How crystals that contain silicon compare in minimum optical phonon frequency and transverse speed of sound

For 9 crystals that contain silicon, the minimum optical phonon frequency and transverse speed of sound were calculated with PET-OMat-S in UPET 0.3.1, and the table gathers the results.

```
crystal     structure  min. optical phonon at Γ (cm⁻¹)  transverse speed of sound (km/s)
ZrTiVSi6           P2                            122.6                              4.61
W3Mo2Si10        C2/m                            121.1                              4.39
ZrFe6Si6       P6/mmm                            134.4                              3.85
HfVCo4Si4        Cmmm                             87.3                              3.38
ZrVSiC            R3m                            160.4                              2.96
Y2Pd2SiTe         R3m                             64.7                              2.29
Co3SiSn3           Cm                             84.9                              2.28
Li4SiGeSe6         Cm                             49.5                              1.99
NiPdPtSi       Pmc2_1                             49.5                              1.96
```

Those that contain zirconium, 3 in all, reach a mean minimum optical phonon frequency of 139.1 cm⁻¹, while the remaining crystals average 76.2 cm⁻¹. Crystals with a higher transverse speed of sound tend to have a higher minimum optical phonon frequency as well. W3Mo2Si10 and ZrVSiC do not fit the pattern. The transverse speed of sound of W3Mo2Si10, 4.39 km/s, is higher than that of ZrVSiC, 2.96 km/s, but its minimum optical phonon frequency is lower: 121.1 cm⁻¹ versus 160.4 cm⁻¹.